### Table of density and mean nearest-neighbour distance, crystals of space group Pm-3m that contain nitrogen

The table gives density and mean nearest-neighbour distance of 13 crystals of space group Pm-3m that contain nitrogen. These are calculated values, obtained with PBEsol in Quantum ESPRESSO. Mean atomic mass is included for reference. It is derived from the formula alone.

\begin{tabular}{lrrr}
\hline
crystal & density (g/cm³) & mean atomic mass (u) & mean nearest-neighbour distance (Å) \\
\hline
Mg3SbN & 4.23 & 41.7 & 2.351 \\
Sc3AlN4 & 4.28 & 27.2 & 2.194 \\
TiAl3N4 & 4.43 & 23.1 & 2.054 \\
Sc3GaN4 & 5.00 & 32.6 & 2.212 \\
Al3InN4 & 5.44 & 31.5 & 2.125 \\
Sc3InN4 & 5.51 & 38.2 & 2.258 \\
Ti3CrN4 & 5.74 & 31.5 & 2.088 \\
Zr4P3N & 5.93 & 59.0 & 2.547 \\
Y3GaN4 & 6.04 & 49.1 & 2.381 \\
Ga3AlN4 & 6.63 & 36.5 & 2.091 \\
In4CN3 & 8.37 & 64.2 & 2.335 \\
Cd3PdN & 8.69 & 91.5 & 2.403 \\
Pb3BiN & 11.00 & 168.9 & 2.725 \\
\hline
\end{tabular}

The mean nearest-neighbour distance of Pb3BiN is the largest in the set (2.725 Å). The mean nearest-neighbour distance of TiAl3N4 is the smallest (2.054 Å). Sorting by mean nearest-neighbour distance roughly sorts by mean atomic mass too. A larger mean nearest-neighbour distance mostly means a higher mean atomic mass.

An exception: Sc3AlN4 has a larger mean nearest-neighbour distance than Ga3AlN4 (2.194 Å, 2.091 Å), but a lower mean atomic mass (27.2 u, 36.5 u). The mean nearest-neighbour distance increases step by step down the group: Sc3AlN4 2.194 Å, Sc3GaN4 2.212 Å, Sc3InN4 2.258 Å.